Calculated density of states near the Fermi level and work function of films with (0001) faces that contain silver

Calculations with GPAW at the PBE level yielded the density of states near the Fermi level and work function reported below for 7 films with (0001) faces that contain silver.

| crystal | crystal structure | film | DOS within 0.2 eV of the Fermi level (states/eV per atom) | work function (eV) |
|---|---|---|---|---|
| Co2Ag(0001) | – | 7 Å, Co at the surface | 1.94 | 4.83 |
| NiAg2(0001) | – | 14 Å, Ni at the surface | 1.18 | 4.74 |
| CuAg2(0001) | – | 14 Å, Cu at the surface | 0.32 | 4.30 |
| FeAg2(0001) | – | 14 Å, Fe at the surface | 1.02 | 4.26 |
| Ag3Ge2(0001) | – | 12 Å, Ge at the surface | 0.38 | 4.20 |
| In3Ag3Au2(0001) | – | 10 Å, In at the surface | 0.31 | 4.07 |
| LiAg2(0001) | P-3m1 | 20.6 Å | 0.29 | 3.98 |

The work function is largest for Co2Ag(0001) (4.83 eV) and smallest for LiAg2(0001) (3.98 eV). The work function and the density of states near the Fermi level tend to increase together, so that crystals whose work function is larger mostly show a higher density of states near the Fermi level. Not all pairs follow the trend. For CuAg2(0001), the work function is larger than for FeAg2(0001) (4.30 eV against 4.26 eV), while the density of states near the Fermi level of CuAg2(0001) (0.32 states/eV per atom) is lower than that of FeAg2(0001) (1.02 states/eV per atom).